The table below collects the mean nearest-neighbour distance, effective electron mass and effective hole mass of 6 single layers that contain chlorine, all of which were calculated with PBEsol in GPAW 26.7.0.

\begin{tabular}{lrrr}
\hline
crystal & mean nearest-neighbour distance (Å) & electron mass (mₑ) & hole mass (mₑ) \\
\hline
AsCl3 & 2.495 & 0.65 & 2.72 \\
PbCl2 & 2.891 & 0.41 & 1.86 \\
CdCl2 & 2.623 & 0.45 & 1.00 \\
PbClF & 2.675 & 0.54 & 0.89 \\
Mg2Br3Cl & 2.586 & 0.36 & 0.72 \\
Zr2P2BrCl & 2.635 & 0.78 & 0.61 \\
\hline
\end{tabular}

Within this set, Zr2P2BrCl has the largest effective electron mass, at 0.78 mₑ, whereas Mg2Br3Cl has the smallest effective electron mass, at 0.36 mₑ. For the crystals considered here, knowing the effective hole mass says little about the effective electron mass, as no consistent relation between them can be seen.